### Crystals that contain aluminium: calculated band gaps

Here are the band gaps I calculated for 12 crystals that contain aluminium, using mBJ as implemented in VASP. The crystal structures themselves had been relaxed beforehand with LDA. The mean atomic mass follows from the formula of each crystal and is not one of the calculated results.

| crystal | structure | mean atomic mass (u) | band gap (eV) |
|---|---|---|---|
| Al5InN6 | P3m1 | 27.8 | 2.354 |
| Al2O3 | R-3 | 20.4 | 8.037 |
| ScAlN2 | C2/m | 25.0 | 1.831 |
| AlGa3Sb4 | Amm2 | 90.4 | 1.065 |
| Al2Te3 | Cc | 87.4 | 1.645 |
| AlP | wurtzite | 29.0 | 2.682 |
| AlN | wurtzite | 20.5 | 5.507 |
| Ca2TaAlO6 | P4/mmm | 38.4 | 3.025 |
| Al2InP3 | P3m1 | 43.6 | 1.959 |
| Zn2Al3GaO8 | Cm | 29.2 | 4.015 |
| AlSb | wurtzite | 74.4 | 1.593 |
| AlIn3N4 | Cm | 53.4 | 1.472 |

The largest band gap belongs to Al2O3 and the smallest band gap belongs to AlGa3Sb4, with values of 8.037 eV and 1.065 eV. The band gap and the mean atomic mass broadly run against each other here, so that a larger band gap usually comes with a lower mean atomic mass. An example that does not follow the pattern is Ca2TaAlO6, whose band gap of 3.025 eV exceeds the 1.831 eV of ScAlN2, while the mean atomic mass of Ca2TaAlO6 (38.4 u) is higher than that of ScAlN2 (25.0 u). Al2Te3 and AlIn3N4 go against it too, since Al2Te3 has the larger band gap (1.645 eV against 1.472 eV) and yet its mean atomic mass is higher than that of AlIn3N4 (87.4 u against 53.4 u). Averaged over the 3 crystals that contain oxygen, the band gap is 5.026 eV, compared with 2.234 eV for the rest.